This table collects calculated change in volume per atom and distance to the site's neighbours for 10 point defects in crystals that contain arsenic. The method throughout is PBE, and the program is VASP.

| crystal | crystal structure | defect | change in volume (%) | mean distance to neighbours (Å) |
|---|---|---|---|---|
| Ga5As4P | I-4 | Sn-doped, cell of 30 atoms | 2.89 | 2.64 |
| Al5As4P | Imm2 | Sn-doped, cell of 30 atoms | 1.93 | 2.63 |
| In2AsP | Cm | 8.33% Sn | 1.18 | 2.65 |
| Nb2AsP | Pc | Hf-doped, cell of 32 atoms | 0.75 | 2.63 |
| SrZn2As2 | P-3m1 | Si-doped, cell of 30 atoms | -0.30 | 2.48 |
| Al2GaInSb2As2 | Pm | 25% S, +1.2% biaxial strain in the (001) plane | -0.72 | 2.62 |
| GaInAsN | R3m | 14.3% C | -0.88 | 2.15 |
| GaAl3As4 | P-4m2 | Ni-doped, cell of 32 atoms | -1.12 | 2.35 |
| ZnGeAs2 | I-42d | 25% Cu | -1.68 | 2.39 |
| In5SbAs4 | R3m | 6.67% Fe | -2.03 | 2.46 |

Broadly, the change in volume per atom follows the distance to the site's neighbours: a larger distance to the site's neighbours mostly goes with a larger change in volume per atom. Compare In5SbAs4 with 6.67% Fe with GaInAsN with 14.3% C: the distance to the site's neighbours of In5SbAs4 with 6.67% Fe is larger (2.46 Å against 2.15 Å), while its change in volume per atom is smaller (-2.03 % against -0.88 %). This runs against the tendency. A similar distance to the site's neighbours does not guarantee a similar change in volume per atom. For Sn-doped Al5As4P and Al2GaInSb2As2 with 25% S the distance to the site's neighbours is 2.63 Å and 2.62 Å, while the change in volume per atom is 1.93 % and -0.72 %. Of the crystals listed, 4 contain phosphorus. Their mean distance to the site's neighbours is 2.64 Å, while that of the others is 2.41 Å.